# Computed defect formation energy and density of states near the Fermi level for point defects in crystals that contain aluminium

What follows are the calculated defect formation energy and density of states near the Fermi level of 8 point defects in crystals that contain aluminium. The method was r2SCAN, and the program was VASP.

| crystal | crystal structure | defect | defect formation energy (eV) | DOS within 0.4 eV of the Fermi level (states/eV per atom) |
|---|---|---|---|---|
| Al | P6_3/mmc | Al vacancy (site 2 of 2), cell of 35 atoms | 0.83 | 0.383 |
| TiNbAl2Ru4 | P4/mmm | Ti-on-Al antisite (site 2 of 2), cell of 32 atoms | -0.07 | 0.494 |
| TiAl6Mo | C2/m | Al vacancy (next to 8 Al, 2 Mo and 2 Ti), cell of 23 atoms | 1.92 | 0.359 |
| Sc2AlSi2 | P4/mbm | Si-on-Sc antisite, cell of 30 atoms | 4.05 | 0.373 |
| NbAl6W | Cmmm | Al-on-Nb antisite, cell of 32 atoms | 2.69 | 0.316 |
| Al4Bi2SbP | P3m1 | Sb vacancy, cell of 31 atoms | 3.36 | 0.210 |
| MgAl2 | Cmmm | Al vacancy (site 2 of 3), cell of 35 atoms | 0.74 | 0.388 |
| Al3InC3 | P-6m2 | Al vacancy (4-fold site), cell of 27 atoms | 2.56 | 0.204 |

There is a clear tendency here. The density of states near the Fermi level is usually lower when the defect formation energy is higher. The tendency does not hold for the Si-on-Sc antisite in Sc2AlSi2 and the Al vacancy in Al3InC3. Of the two, the Si-on-Sc antisite in Sc2AlSi2 has the higher defect formation energy, at 4.05 eV compared with 2.56 eV. But its density of states near the Fermi level of 0.373 states/eV per atom is higher than the 0.204 states/eV per atom of the Al vacancy in Al3InC3. At the top of the defect formation energy scale sits the Si-on-Sc antisite in Sc2AlSi2, with 4.05 eV. At the bottom sits the Ti-on-Al antisite in TiNbAl2Ru4, with -0.07 eV. The defects carry no charge. Their energies refer to atoms exchanged with the pure elements.